### Crystals of space group I4mm: minimum optical phonon frequency and elastic constant C44

I ran MACE-MPA-0 calculations in MACE for 11 crystals of space group I4mm, and the table collects the resulting minimum optical phonon frequency and elastic constant C44. Unlike the other values, the mean atomic mass comes straight from the chemical formula.

| crystal | min. optical phonon at Γ (cm⁻¹) | mean atomic mass (u) | C44 (GPa) |
|---|---|---|---|
| Ti3W4 | 12.49 | 126 | 19.6 |
| Ta3W4 | 22.44 | 183 | 24.9 |
| BaSrNbO4 | 35.51 | 55 | 12.7 |
| BaNi2AsP | 49.34 | 72 | 34.9 |
| CoPtRuSi6 | 77.59 | 58 | 47.2 |
| HfTaNbN3 | 81.76 | 82 | 73.7 |
| Al2NiAgRu | 100.19 | 64 | 67.9 |
| InCuAg | 100.69 | 95 | 35.9 |
| LaGdCuO4 | 105.67 | 61 | 35.5 |
| LiGdAl3 | 111.17 | 49 | 46.3 |
| FeCoPt | 114.81 | 103 | 105.9 |

The elastic constant C44 and the minimum optical phonon frequency largely move in step: the higher the one, the higher the other, as a rule. The rule does not hold for CoPtRuSi6 compared with LaGdCuO4. Its elastic constant C44 is higher (47.2 GPa versus 35.5 GPa), but its minimum optical phonon frequency is lower (77.59 cm⁻¹ versus 105.67 cm⁻¹). The elastic constant C44 barely separates BaNi2AsP (34.9 GPa) from LaGdCuO4 (35.5 GPa). The minimum optical phonon frequency does, at 49.34 cm⁻¹ against 105.67 cm⁻¹. A calculation of this kind cannot settle whether every crystal here can be made, and a few of them exist only on paper.